Using UPET with PET-OMAD-S, we calculated the density and mean nearest-neighbour distance of 10 crystals that contain silicon, and the results are collected in the table. Mean atomic mass is not a calculated result but follows from the chemical formula.

```
crystal       structure  density (g/cm³)  mean nearest-neighbour distance (Å)  mean atomic mass (u)
AlAgSiTe2Se2         C2             5.11                                 2.44                    82
SiC                Ama2             3.02                                 1.73                    20
ZrSiSe           P4/nmm             6.11                                 2.67                    66
TaW3Si8            P2/m             9.73                                 2.61                    80
HfSi3C4            P3m1             5.54                                 1.93                    39
TiWSi4             F222             7.05                                 2.50                    57
Cr2MoSi6           C222             5.58                                 2.46                    41
NbMoSi            P-62m             7.93                                 2.55                    72
MgGa2SiAs4         Aem2             4.41                                 2.41                    61
SiGeO4           I4_1md             5.28                                 1.79                    27
```

ZrSiSe has the largest mean nearest-neighbour distance in the table, at 2.67 Å, and SiC the smallest, at 1.73 Å. In general, a higher density goes with a larger mean nearest-neighbour distance in this table. HfSi3C4 and AlAgSiTe2Se2 run against this tendency: HfSi3C4 has the higher density of the two (5.54 g/cm³ against 5.11 g/cm³), yet its mean nearest-neighbour distance is smaller (1.93 Å against 2.44 Å). HfSi3C4 and Cr2MoSi6 have nearly the same density (5.54 g/cm³ and 5.58 g/cm³) but clearly different mean nearest-neighbour distance: 1.93 Å against 2.46 Å.